## Minimum direct gaps in crystals of three elements

I calculated the minimum direct gaps of 8 crystals of three elements with PBEsol+D3 in GPAW, and the table below lists the results. The crystal structures were relaxed beforehand with LDA, not with the method used here. Unlike the other columns, the mean atomic mass needs no calculation, since the formula fixes it.

| crystal | structure | mean atomic mass (u) | minimum direct gap (eV) |
|---|---|---|---|
| Al2GaN3 | P6_3mc | 28 | 3.4 |
| Al4GaP5 | Imm2 | 33 | 1.5 |
| Al2GaP3 | P3m1 | 36 | 2.2 |
| InAlN2 | P3m1 | 42 | 1.0 |
| Al4GaAs5 | Imm2 | 55 | 1.4 |
| GaIn2P3 | I-4m2 | 65 | 0.9 |
| Al4GaSb5 | Imm2 | 79 | 1.2 |
| CsTlCl3 | Fm-3m | 89 | 1.1 |

There is a tendency for the mean atomic mass to be lower in crystals whose minimum direct gap is larger, but it does not hold for every pair. An exception I find is Al4GaSb5, whose minimum direct gap (1.2 eV) is larger than that of InAlN2 (1.0 eV) while its mean atomic mass (79 u) is higher than that of InAlN2 (42 u).